For each of 8 point defects in crystals that contain silicon, maximum atomic spin moment and gap between filled and empty levels are given. These were obtained with PBE, run in SIESTA. A separate r2SCAN relaxation preceded these calculations.

| crystal | crystal structure | defect | max. spin moment of an atom (μB) | gap between filled and empty levels (eV) |
|---|---|---|---|---|
| Si3Ge3N8 | C2 | Nb-doped, cell of 28 atoms | 0.680 | 0.00 |
| MgSiO3 | R3c | F-doped, cell of 40 atoms | 0.446 | 0.60 |
| Si3N4 | I-43d | B-doped, cell of 28 atoms | 0.100 | 0.00 |
| Si3GeO8 | C2 | Al-doped, cell of 48 atoms | 0.187 | 0.02 |
| SiGe5N8 | I-4 | N interstitial, cell of 29 atoms | 0.387 | 0.32 |
| CrSiTe3 | – | Cr-on-Si antisite, sheet, cell of 30 atoms | 3.146 | 0.23 |
| ScInSi2O7 | C2 | Cd-doped, cell of 44 atoms | 0.142 | 0.00 |
| KAlSiO4 | P6_3 | 12.5% N | 0.782 | 0.00 |

In this table, the gap between filled and empty levels does not follow the maximum atomic spin moment in any clear way.